The table lists the maximum shift of a host atom and outward shift of the neighbours of 8 point defects in crystals that contain palladium, calculated with EAM in LAMMPS.

| crystal | crystal structure | defect | max. shift of a host atom (Å) | mean outward shift of neighbours (Å) |
|---|---|---|---|---|
| PdPt2 | CdI2 type | Pd-on-Pt antisite, cell of 27 atoms | 0.01 | 0.01 |
| Ag6AuPd | P4/mmm | Au-on-Pd antisite, cell of 32 atoms | 0.01 | 0.01 |
| FeNiPd2 | P2/m | Ni-on-Pd antisite (next to 2 Fe, 4 Ni and 6 Pd), cell of 32 atoms | 0.04 | −0.03 |
| Pd2Pt | I4/mmm | Pt vacancy, cell of 26 atoms | 0.05 | −0.03 |
| CoPd | R-3m | Co vacancy, cell of 31 atoms | 0.05 | −0.01 |
| FePd | P4/mmm | Fe vacancy, +1.2% biaxial strain in the (001) plane, cell of 31 atoms | 0.06 | −0.01 |
| PdPt | P4/mmm | Pd vacancy, cell of 31 atoms | 0.06 | −0.06 |
| Cu2AgPd | P4/mmm | Pd vacancy, cell of 31 atoms | 0.07 | −0.04 |

As a rule, a larger outward shift of the neighbours goes with a smaller maximum shift of a host atom, though not in every case. The tendency does not hold for the Fe vacancy in FePd and the Ni-on-Pd antisite in FeNiPd2. The outward shift of the neighbours of the Fe vacancy in FePd, −0.01 Å, is larger than that of the Ni-on-Pd antisite in FeNiPd2, −0.03 Å, but its maximum shift of a host atom, 0.06 Å, is larger than the 0.04 Å of the Ni-on-Pd antisite in FeNiPd2.